### Minimum direct gap and refractive index computed for a set of crystals of three elements

For this entry we calculated the minimum direct gap and refractive index of 17 crystals of three elements, using PBE as implemented in VASP 6.6.1.

```
crystal            minimum direct gap (eV)  long-wavelength refractive index
Ba2PbO4 (Pbam)                       1.475                               2.2
TiGeO4 (Pmn2_1)                      1.556                               2.5
GaAgO2 (P6_3/mmc)                    1.644                               2.5
MgZnSe2 (P-4m2)                      1.727                               2.4
Mg3ZnTe4 (P-43m)                     1.800                               2.5
B2TeS2 (I4_1md)                      1.828                               2.9
CaZn3S4 (Amm2)                       1.979                               2.3
ZrSnO4 (Cmmm)                        2.011                               2.2
Al5InN6 (R32)                        2.136                               2.3
Mg3ZnO4 (Imm2)                       2.708                               1.8
ScAl5N6 (R32)                        2.782                               2.3
Li6WO6 (R-3)                         3.358                               1.9
NaNbO3 (R3m)                         3.412                               2.3
YNbO4 (C2/c)                         3.777                               2.2
LaClO (P4/nmm)                       4.099                               2.1
NaInF4 (R-3m)                        4.155                               1.5
NaAlH4 (I4_1/a)                      4.731                               1.8
```

Crystals with a higher refractive index tend to have a smaller minimum direct gap, though this is a tendency and not a strict rule. For B2TeS2 and Ba2PbO4 the rule breaks down. The refractive index is 2.9 for B2TeS2 and 2.2 for Ba2PbO4, while the minimum direct gap is 1.828 eV for B2TeS2 and 1.475 eV for Ba2PbO4, so the minimum direct gap of B2TeS2 is larger.

A further exception comes from comparing YNbO4 with Mg3ZnO4. For refractive index, YNbO4 reaches 2.2 and Mg3ZnO4 reaches 1.8, so the refractive index of YNbO4 is higher. Even so, the minimum direct gap of YNbO4 (3.777 eV) is larger than that of Mg3ZnO4 (2.708 eV). The minimum direct gap ranges from 1.475 eV for Ba2PbO4 up to 4.731 eV for NaAlH4. Averaged over the 3 crystals that contain sodium, the minimum direct gap is 4.099 eV, compared with 2.349 eV for the remaining ones.